Here we collect the gap between filled and empty levels and maximum atomic spin moment of 6 point defects in crystals that contain vanadium. The values come from calculations with HSE06, run in the unnamed code. All structures were first relaxed with PBEsol. The calculations here used those structures.

| crystal | crystal structure | defect | gap between filled and empty levels (eV) | max. spin moment of an atom (μB) |
|---|---|---|---|---|
| Na3VO4 | I-42m | Sn-doped, +2.4% biaxial strain in the (001) plane, cell of 32 atoms | 0.5 | 0.2 |
| Lu2NbVO8 | I-4 | Zr-doped, cell of 24 atoms | 0.8 | 0.7 |
| MgV2O6 | C2/m | P-doped, cell of 54 atoms | 2.0 | 0.7 |
| ScV2AgO7 | C2 | O vacancy (site 3 of 4), cell of 32 atoms | 1.6 | 0.8 |
| Hf2TiVO8 | Pm | F-doped, cell of 24 atoms | 1.6 | 1.3 |
| V2Mn2O7 | C2/m | Mn interstitial, cell of 34 atoms | 0.3 | 4.0 |

P-doped MgV2O6 has the largest gap between filled and empty levels in the table, 2.0 eV. The Mn interstitial in V2Mn2O7 has the smallest, 0.3 eV. We find no clear link between the gap between filled and empty levels and the maximum atomic spin moment here.